### Computed volume per atom and band gap in crystals that contain antimony

For this exercise I calculated the volume per atom and band gap of 8 crystals that contain antimony with PBE+D3(BJ), running VASP, and collected the results in the table below. The mean atomic mass column is taken from the formula, not from the calculations.

\begin{tabular}{lrrrr}
\hline
crystal & structure & volume per atom (Å³) & mean atomic mass (u) & band gap (eV) \\
\hline
VSbAs2Cl2 & P-6m2 & 22.76 & 65.57 & 0.00 \\
ScIn2SbP2 & P-6m2 & 28.88 & 76.38 & 0.00 \\
NbSbTe2Se2 & P-6m2 & 24.32 & 104.63 & 0.00 \\
VSbP2Cl2 & P-6m2 & 21.74 & 50.93 & 0.00 \\
Sb2As2Te5Se & R3m & 28.30 & 111.03 & 0.19 \\
BiSbTeS2 & P2/m & 27.13 & 104.49 & 0.80 \\
SbAsS3 & Pmn2\_1 & 22.29 & 58.57 & 1.02 \\
SbSBr & Pnma & 26.05 & 77.91 & 1.62 \\
\hline
\end{tabular}

If I take only the 3 crystals that contain sulfur, the mean band gap is 1.15 eV. Without them it is 0.04 eV. In this table, band gap and mean atomic mass are not related in any clear way. These results do not show that every crystal here can be made, and a few exist only on paper.